The mean nearest-neighbour distance and surface energy of 14 films that contain cobalt were computed with MACE-MPA-0. MACE was used for all runs, and the table shows the results.

| crystal | crystal structure | film | mean nearest-neighbour distance (Å) | surface energy (J/m²) |
|---|---|---|---|---|
| CoB(100) | Pnma | 7.6 Å | 1.9429 | 2.60 |
| CoPtSi2(100) | Pmn2_1 | 8.6 Å | 2.2979 | 1.87 |
| Ti3Co2NiSi3(110) | Amm2 | 3.5 Å | 2.3366 | 2.29 |
| AlCoCu(110) | half-Heusler | 9.8 Å | 2.3666 | 0.26 |
| TiMnCo2(110) | Heusler | 4.1 Å | 2.3699 | 1.85 |
| CoIrSi2(001) | P2_1 | 9.3 Å | 2.3714 | 1.71 |
| Al4Co3(001) | C2/m | 9.0 Å | 2.3745 | 1.56 |
| Co6Ir(100) | C2/m | 4.1 Å | 2.4271 | 2.31 |
| FeCo(110) | CsCl type | 16.1 Å | 2.4482 | 2.43 |
| GaCo(110) | CsCl type | 8.1 Å | 2.4575 | 1.48 |
| TiAlCo2(110) | P4/mmm | 8.3 Å | 2.4602 | 1.91 |
| Al2CoIr(110) | P4/mmm | 8.3 Å | 2.4843 | 1.99 |
| CoNiW2(110) | Pmmm | 4.3 Å | 2.5048 | 2.32 |
| Al5CoRu4(110) | P4/mmm | 8.3 Å | 2.5457 | 2.22 |

The surface energy does not follow the mean nearest-neighbour distance in any clear way here. A similar mean nearest-neighbour distance does not mean a similar surface energy. AlCoCu(110) has 2.3666 Å and CoIrSi2(001) has 2.3714 Å, but their surface energies are 0.26 J/m² and 1.71 J/m².